Here we collect the formation energy and volume per atom of 19 crystals of space group I4_1md. Every value was calculated with MACE-MPA-0, using MACE 0.3.16.

| crystal | formation energy (eV/atom) | volume per atom (Å³) |
|---|---|---|
| HfTiO4 | -3.4224 | 11.7 |
| VMoN | -0.5348 | 11.2 |
| WMoN | -0.1956 | 12.2 |
| NbNO | -1.6831 | 13.5 |
| HfSnO4 | -2.7289 | 12.7 |
| LaTiSi | -0.3186 | 24.0 |
| ZrSnO4 | -2.5997 | 13.1 |
| TiSiN | -0.5866 | 11.4 |
| CrMoB2 | -0.4895 | 9.4 |
| Ba2Te3 | -1.4293 | 40.3 |
| NaLuSeS | -1.7079 | 23.0 |
| TaN | -0.9876 | 10.9 |
| LaMgSi | -0.4518 | 25.4 |
| ZrTiO4 | -3.3002 | 12.0 |
| MoAs | -0.1784 | 15.9 |
| Ba2S3 | -1.6354 | 30.0 |
| TiSiO4 | -2.9211 | 9.3 |
| TiSnO4 | -2.4636 | 11.6 |
| TiGeO4 | -2.4618 | 10.2 |

We looked for a connection between the volume per atom and the formation energy in these data, but there is no clear one.